## Table of outward shift of the neighbours and maximum shift of a host atom for point defects in crystals that contain tungsten

The table contains 11 point defects in crystals that contain tungsten together with their outward shift of the neighbours and maximum shift of a host atom, which were calculated with EAM in LAMMPS 22 Jul 2025.

```
crystal  crystal structure                                                           defect  mean outward shift of neighbours (Å)  max. shift of a host atom (Å)
ZrW2           cubic Laves                               Zr-on-W antisite, cell of 24 atoms                                  0.04                            0.0
W3Mo2               I4/mmm                 Mo-on-W antisite (next to 8 W), cell of 25 atoms                                  0.00                            0.0
TaW6Mo                R-3m  Mo-on-W antisite (next to 3 Mo, 1 Ta and 4 W), cell of 32 atoms                                  0.00                            0.0
WMo3                P4/mmm                               Mo-on-W antisite, cell of 32 atoms                                  0.00                            0.0
Ta8W                I4/mmm                W-on-Ta antisite (14-fold site), cell of 27 atoms                                 −0.01                            0.0
TiW                 P2_1/m                                      W vacancy, cell of 31 atoms                                 −0.02                            0.2
WMo5                P4/mmm                       Mo vacancy (site 2 of 3), cell of 23 atoms                                 −0.04                            0.1
Ta2W                P4/mmm                       Ta vacancy (next to 8 W), cell of 23 atoms                                 −0.04                            0.0
W2Mo3                 C2/m                       Mo vacancy (site 1 of 2), cell of 24 atoms                                 −0.05                            0.1
WMo                   Imma                                      W vacancy, cell of 35 atoms                                 −0.05                            0.1
Pt6WMo2               C2/m             Pt vacancy (next to 5 Mo and 7 Pt), cell of 26 atoms                                 −0.06                            0.1
```

The Zr-on-W antisite in ZrW2 had the largest outward shift of the neighbours of all the crystals, 0.04 Å, whereas the outward shift of the neighbours of the Pt vacancy in Pt6WMo2 was the smallest, −0.06 Å. When the crystals were compared, those with a larger outward shift of the neighbours mostly had a smaller maximum shift of a host atom. This did not hold for the W vacancy in TiW and the Mo vacancy in W2Mo3. The outward shift of the neighbours of the W vacancy in TiW was larger, −0.02 Å against −0.05 Å, yet its maximum shift of a host atom was larger, 0.2 Å against 0.1 Å.